What follows are the calculated volume per atom, density and density of states near the Fermi level of 9 crystals of space group Pm-3m. The method was optB86b-vdW, and the program was VASP.

```
crystal  volume per atom (Å³)  density (g/cm³)  DOS within 0.2 eV of the Fermi level (states/eV per atom)
Se                     22.398            5.855                                                        0.5
Sn                     28.722            6.863                                                        0.6
Y3AlO                  20.741            4.959                                                        0.6
As                     20.284            6.133                                                        0.4
CaCd3O4                13.380            6.846                                                        0.1
Ru3SnC                 13.521           10.658                                                        0.3
SrCd3O4                14.233            7.129                                                        0.2
Y3GaO                  20.330            5.757                                                        0.5
Y3InO                  21.357            6.182                                                        0.6
```

Look down the table, and a pattern appears. A higher density of states near the Fermi level generally goes with a larger volume per atom. Y3AlO and Se break the pattern. The density of states near the Fermi level of Y3AlO, 0.6 states/eV per atom, is higher than the 0.5 states/eV per atom of Se. Even so, its volume per atom is smaller: 20.741 Å³ against 22.398 Å³.

On average, the density of states near the Fermi level is 0.6 states/eV per atom for the 3 crystals that contain yttrium. For the rest, it is 0.3 states/eV per atom. Moving one element down its group yields the series Y3AlO 0.6 states/eV per atom, Y3GaO 0.5 states/eV per atom, Y3InO 0.6 states/eV per atom. The density of states near the Fermi level changes direction somewhere along it.